Each of the 13 crystals of space group Pmm2 in this table has its density, minimum optical phonon frequency, maximum zone-centre phonon frequency without LO shift and mean nearest-neighbour distance from a PET-OMat-S calculation run in UPET 0.3.1.

```
crystal,density (g/cm³),min. optical phonon at Γ (cm⁻¹),"max. phonon at Γ, no LO shift (cm⁻¹)",mean nearest-neighbour distance (Å)
TiSiSnC,4.86,31,797.3,2.1471
ZrTa3C4,11.75,52,629.4,2.2692
ZrNiSi2,5.61,-50,467.1,2.4587
Co7PdSi4,7.71,-123,438.8,2.3279
Co7IrSi4,8.81,-123,433.4,2.3284
TiTaMo2Si4,7.27,56,420.0,2.5656
Al4SbAsP2,3.22,72,389.5,2.4531
TaNbAl4Co6,7.94,110,353.3,2.5395
CaS3,2.57,-58,317.6,2.5003
Mg2ScTa,5.47,98,304.5,2.9512
Cr3Ga2W3,12.46,97,270.6,2.4635
NiPdGe2,8.75,98,241.7,2.4867
Co2Ni3Pd2Pt,11.49,102,240.9,2.5660
```

Across the table, maximum zone-centre phonon frequencies without LO shift run from 240.9 cm⁻¹ for Co2Ni3Pd2Pt to 797.3 cm⁻¹ for TiSiSnC. As a rule, though not without exceptions, the mean nearest-neighbour distance is smaller where the maximum zone-centre phonon frequency without LO shift is higher.

The rule does not hold for every pair. TiTaMo2Si4 has a higher maximum zone-centre phonon frequency without LO shift than Cr3Ga2W3 (420.0 cm⁻¹ against 270.6 cm⁻¹), yet a larger mean nearest-neighbour distance (2.5656 Å against 2.4635 Å). ZrNiSi2 and Co7IrSi4 also go against the trend: ZrNiSi2 has the higher maximum zone-centre phonon frequency without LO shift, 467.1 cm⁻¹ against 433.4 cm⁻¹, yet its mean nearest-neighbour distance is larger than that of Co7IrSi4, 2.4587 Å against 2.3284 Å. Splitting the table helps: the 5 entries that contain silicon average 511.3 cm⁻¹ in maximum zone-centre phonon frequency without LO shift, the remaining ones 343.4 cm⁻¹. In the table, negative phonon frequencies stand for imaginary ones. An imaginary frequency means the structure is not stable in this form.